Density of states near the Fermi level and work function of films with (010) faces

The table lists the density of states near the Fermi level and work function of 14 films with (010) faces, calculated with r2SCAN in VASP. The crystal structures come from an earlier relaxation with PBEsol.

| crystal | crystal structure | film | DOS within 0.2 eV of the Fermi level (states/eV per atom) | work function (eV) |
|---|---|---|---|---|
| MoSi2C3(010) | Imm2 | 19.2 Å | 0.354 | 5.229 |
| TiNiS2(010) | Imm2 | 11.2 Å | 0.514 | 5.120 |
| WMo(010) | Cmme | 6.7 Å | 0.751 | 4.850 |
| TaAgW3(010) | Cm | 9.1 Å | 0.743 | 4.787 |
| TaW2Mo(010) | Cmm2 | 11.3 Å | 0.604 | 4.771 |
| Ta3CN2(010) | Imm2 | 9.0 Å | 0.464 | 4.710 |
| MoCS(010) | Cmc2_1 | 10.1 Å | 0.290 | 4.658 |
| FeNiB2(010) | Pmn2_1 | 15.3 Å | 0.488 | 4.407 |
| CoNiSiGe(010) | Pmc2_1 | 11.6 Å | 0.335 | 4.349 |
| Hf2TiC3(010) | Immm | 9.0 Å | 0.142 | 4.167 |
| ZrRuP(010) | Pnma | 5.8 Å | 0.565 | 4.018 |
| ZrHf3CN(010) | Amm2 | 11.3 Å | 0.646 | 3.476 |
| HfTiN2(010) | C2/m | 13.9 Å | 0.403 | 2.941 |
| Zr2Ti2NbN5(010) | Immm | 4.4 Å | 0.570 | 2.606 |

The lowest density of states near the Fermi level belongs to Hf2TiC3(010) (0.142 states/eV per atom), the highest density of states near the Fermi level to WMo(010) (0.751 states/eV per atom). The work function does not follow the density of states near the Fermi level in any clear way here. If we average over the 3 crystals that contain tungsten, we obtain a density of states near the Fermi level of 0.699 states/eV per atom. The remaining crystals give 0.434 states/eV per atom.